Using r2SCAN as implemented in VASP 6.6.1, the band gap and density were calculated for 10 crystals that contain sulfur. The results are shown below.

```
crystal,structure,band gap (eV),density (g/cm³)
LiSbS2,P4/mmm,0.0,4.04
Bi2S3,R-3m,0.0,6.96
MgCdSn2S4,Cmmm,0.0,4.79
SnS2,Pbcn,0.0,4.51
Fe2S3,R-3c,0.0,5.04
CaS2,Immm,0.5,2.45
Ba4Zr3HfS12,P-1,1.4,4.61
Ca2TeS,R-3m,1.8,3.60
MgZn3Cd2S6,P31m,2.3,4.02
NaCSN,R3m,4.1,1.74
```

If we order the crystals by density, the band gap mostly falls along the list. Check Ba4Zr3HfS12 and LiSbS2 for yourself. Ba4Zr3HfS12 has the higher density (4.61 g/cm³, against 4.04 g/cm³ for LiSbS2), yet its band gap (1.4 eV) is larger than that of LiSbS2 (0.0 eV). With densities of 4.04 g/cm³ and 4.02 g/cm³, LiSbS2 and MgZn3Cd2S6 are close in density, but their band gaps (0.0 eV and 2.3 eV) are not.